Data for crystals of space group P6_3/mmc: effective electron mass and electronic permittivity

Listed here are the effective electron mass and electronic permittivity of 10 crystals of space group P6_3/mmc, each value calculated with PBEsol in the unnamed plane-wave code.

\begin{tabular}{lrr}
\hline
crystal & electron mass (mₑ) & electronic relative permittivity \\
\hline
CsCaBr3 & 0.578 & 3.1 \\
CsCdBr3 & 0.307 & 3.6 \\
LiScO2 & 0.567 & 3.8 \\
AlInO3 & 0.266 & 4.0 \\
LaCuO2 & 0.864 & 5.0 \\
LiAlS2 & 0.503 & 5.1 \\
NaTaO2 & 2.932 & 7.4 \\
LiTaO2 & 1.408 & 7.7 \\
AlAuS2 & 0.294 & 8.1 \\
Zr2SN2 & 0.424 & 9.8 \\
\hline
\end{tabular}

Sorting the crystals by electronic permittivity does not bring their effective electron mass into any recognisable order.